The following table summarizes calculated maximum atomic spin moment and band gap for 9 crystals that contain caesium. The calculations employed HSE06 as implemented in VASP 6.6.1. The crystal structures entering these calculations had been optimized with PBEsol. Values of the mean atomic mass follow from the formula of each crystal and are not calculation results.

```json
[
  {"crystal": "Cs2NaFeF6", "structure": "Fm-3m", "max. spin moment of an atom (μB)": 4.340, "mean atomic mass (u)": 46, "band gap (eV)": 5.14},
  {"crystal": "Cs2TiPCl", "structure": "P-6m2", "max. spin moment of an atom (μB)": 1.304, "mean atomic mass (u)": 76, "band gap (eV)": 0.00},
  {"crystal": "CsVSb", "structure": "P4/nmm", "max. spin moment of an atom (μB)": 1.983, "mean atomic mass (u)": 102, "band gap (eV)": 0.00},
  {"crystal": "Cs2MnH6", "structure": "Fm-3m", "max. spin moment of an atom (μB)": 3.261, "mean atomic mass (u)": 36, "band gap (eV)": 4.30},
  {"crystal": "Cs2MnF4", "structure": "I4/mmm", "max. spin moment of an atom (μB)": 4.626, "mean atomic mass (u)": 57, "band gap (eV)": 5.25},
  {"crystal": "CsMnAs", "structure": "P4/nmm", "max. spin moment of an atom (μB)": 4.098, "mean atomic mass (u)": 88, "band gap (eV)": 0.00},
  {"crystal": "Cs2MnHF5", "structure": "I4mm", "max. spin moment of an atom (μB)": 3.047, "mean atomic mass (u)": 46, "band gap (eV)": 4.83},
  {"crystal": "Cs2VPbBr6", "structure": "Fm-3m", "max. spin moment of an atom (μB)": 2.655, "mean atomic mass (u)": 100, "band gap (eV)": 3.08},
  {"crystal": "CsMnCl3", "structure": "R-3m", "max. spin moment of an atom (μB)": 4.567, "mean atomic mass (u)": 59, "band gap (eV)": 4.10}
]
```

The largest maximum atomic spin moment in the table, 4.626 μB, belongs to Cs2MnF4, and the smallest, 1.304 μB, to Cs2TiPCl. Crystals with a larger band gap tend to have a larger maximum atomic spin moment. One departure from the trend concerns Cs2MnHF5 and CsMnAs: the band gap of Cs2MnHF5 is larger (4.83 eV versus 0.00 eV), yet its maximum atomic spin moment (3.047 μB) is smaller than that of CsMnAs (4.098 μB). The mean maximum atomic spin moment is 3.920 μB for the 5 crystals that contain manganese and 2.571 μB for all others.